A table of elastic constant C44, Debye temperature and volume per atom for elemental crystals

This table lists the elastic constant C44, Debye temperature and volume per atom of 10 elemental crystals. The values were calculated with rVV10 in VASP.

| crystal | structure | C44 (GPa) | elastic Debye temperature (K) | volume per atom (Å³) |
|---|---|---|---|---|
| Au | fcc | 24 | 123.12 | 18.7 |
| Sn | diamond | 24 | 185.26 | 37.4 |
| Ag | fcc | 41 | 209.32 | 18.1 |
| Pd | fcc | 61 | 253.66 | 15.8 |
| Cu | fcc | 75 | 342.71 | 12.2 |
| Al | fcc | 39 | 461.21 | 16.4 |
| Tc | fcc | 162 | 468.63 | 14.9 |
| Ni | fcc | 124 | 477.18 | 11.1 |
| Si | diamond | 75 | 632.56 | 20.6 |
| C | diamond | 550 | 2203.10 | 5.8 |

The highest Debye temperature in the table belongs to C (2203.10 K). The lowest Debye temperature belongs to Au (123.12 K). The columns for elastic constant C44 and Debye temperature show a trend. The Debye temperature mostly increases as the elastic constant C44 increases.

The trend does not hold for Pd and Al. Pd has an elastic constant C44 of 61 GPa, while Al has 39 GPa. However, Pd has a Debye temperature of 253.66 K, which is lower than the 461.21 K of Al. A mean Debye temperature of 1006.97 K is found for the 3 crystals that have the diamond structure. The remaining crystals give a mean of 333.69 K.